The table lists the volume per atom and density of 9 crystals of space group C2/m that contain oxygen, calculated with PET-OMat-S in UPET 0.3.1. The mean atomic mass requires no calculation, since the formula alone fixes it.

```json
[
  {"crystal": "TiSi3O8", "mean atomic mass (u)": 21.7, "volume per atom (Å³)": 8.7, "density (g/cm³)": 4.149},
  {"crystal": "Sr6ZnRu2O12", "mean atomic mass (u)": 46.9, "volume per atom (Å³)": 14.3, "density (g/cm³)": 5.439},
  {"crystal": "MgMnO2", "mean atomic mass (u)": 27.8, "volume per atom (Å³)": 10.6, "density (g/cm³)": 4.373},
  {"crystal": "Cu7AgO4", "mean atomic mass (u)": 51.4, "volume per atom (Å³)": 13.8, "density (g/cm³)": 6.205},
  {"crystal": "LiInO", "mean atomic mass (u)": 45.9, "volume per atom (Å³)": 16.8, "density (g/cm³)": 4.539},
  {"crystal": "V2Mn2O7", "mean atomic mass (u)": 29.4, "volume per atom (Å³)": 13.3, "density (g/cm³)": 3.667},
  {"crystal": "CrPdO2", "mean atomic mass (u)": 47.6, "volume per atom (Å³)": 11.9, "density (g/cm³)": 6.668},
  {"crystal": "LuYSi2O7", "mean atomic mass (u)": 39.3, "volume per atom (Å³)": 13.0, "density (g/cm³)": 5.019},
  {"crystal": "TaInN2O", "mean atomic mass (u)": 68.0, "volume per atom (Å³)": 12.5, "density (g/cm³)": 9.032}
]
```

Among these crystals, the density is highest for TaInN2O (9.032 g/cm³) and lowest for V2Mn2O7 (3.667 g/cm³). Crystals with a higher mean atomic mass tend to have a higher density as well. Compared with CrPdO2, Cu7AgO4 has a higher mean atomic mass (51.4 u against 47.6 u) but a lower density (6.205 g/cm³ against 6.668 g/cm³), contrary to the trend. The volume per atom of Cu7AgO4 is 13.8 Å³, against 11.9 Å³ for CrPdO2. This larger volume more than offsets the heavier atoms of Cu7AgO4, so Cu7AgO4 is the less dense of the two, density being mean atomic mass over volume per atom.

Calculations of this kind do not show whether all of these crystals can be made, and some of them exist only on paper.